Crystals of space group R-3m that contain nitrogen: density of states near the Fermi level and Fermi velocity

Calculated values of density of states near the Fermi level and Fermi velocity are tabulated for 9 crystals of space group R-3m that contain nitrogen. The method is LAK and the program VASP. The crystal structures had previously been relaxed with r2SCAN. The mean atomic mass needs no calculation beyond the formula itself.

| crystal | DOS within 0.2 eV of the Fermi level (states/eV per atom) | mean Fermi velocity (×10⁵ m/s) | mean atomic mass (u) |
|---|---|---|---|
| ScHfN2 | 0.218 | 8.908 | 62.9 |
| ScVN2 | 0.454 | 3.492 | 31.0 |
| Ru2N | 1.065 | 4.235 | 72.0 |
| ScZrN2 | 0.240 | 8.157 | 41.0 |
| In2TeN | 0.300 | 8.449 | 92.8 |
| LiMoN2 | 0.502 | 3.784 | 32.7 |
| ScTiN2 | 0.315 | 5.909 | 30.2 |
| Zr2CN | 0.236 | 8.626 | 52.1 |
| Ti2N | 0.791 | 3.115 | 36.6 |

- ScHfN2 has the highest Fermi velocity in the table (8.908 ×10⁵ m/s) and Ti2N the lowest (3.115 ×10⁵ m/s).
- There is a general tendency for the Fermi velocity to decrease as the density of states near the Fermi level increases.
- The tendency does not hold for Ru2N and ScVN2. Although Ru2N has the higher density of states near the Fermi level of the two (1.065 states/eV per atom, 0.454 states/eV per atom), its Fermi velocity of 4.235 ×10⁵ m/s is higher than the 3.492 ×10⁵ m/s of ScVN2.